Using VASP 6.6.1 with PBEsol, I calculated the maximum shift of a host atom and gap between filled and empty levels of 8 point defects in crystals that contain oxygen, and these are the values.

| crystal | crystal structure | defect | max. shift of a host atom (Å) | gap between filled and empty levels (eV) |
|---|---|---|---|---|
| CdO | wurtzite | H interstitial, cell of 37 atoms | 0.9 | 0.00 |
| BaTiO3 | R3m | Ti vacancy, cell of 34 atoms | 0.3 | 0.00 |
| ZrTiO4 | Pmc2_1 | Ti vacancy, cell of 23 atoms | 1.1 | 0.63 |
| NaAs3H2O9 | P-1 | As vacancy (site 1 of 3), cell of 29 atoms | 1.6 | 1.23 |
| YTaSi2O8 | I-4 | O vacancy (site 2 of 2), cell of 23 atoms | 0.2 | 1.67 |
| HfSnO4 | I4_1md | Hf-on-Sn antisite, cell of 24 atoms | 0.0 | 2.53 |
| Zr3HfO8 | P-42m | Hf-on-Zr antisite (site 2 of 2), cell of 24 atoms | 0.0 | 4.14 |
| SiO2 | C2/c | O vacancy (site 3 of 5), cell of 23 atoms | 0.2 | 4.70 |

Broadly, the gap between filled and empty levels falls as the maximum shift of a host atom rises across the table, though not in every case. This does not hold for the As vacancy in NaAs3H2O9 and the Ti vacancy in BaTiO3. With 1.6 Å against 0.3 Å, the As vacancy in NaAs3H2O9 has the larger maximum shift of a host atom, yet its gap between filled and empty levels is larger: 1.23 eV against 0.00 eV.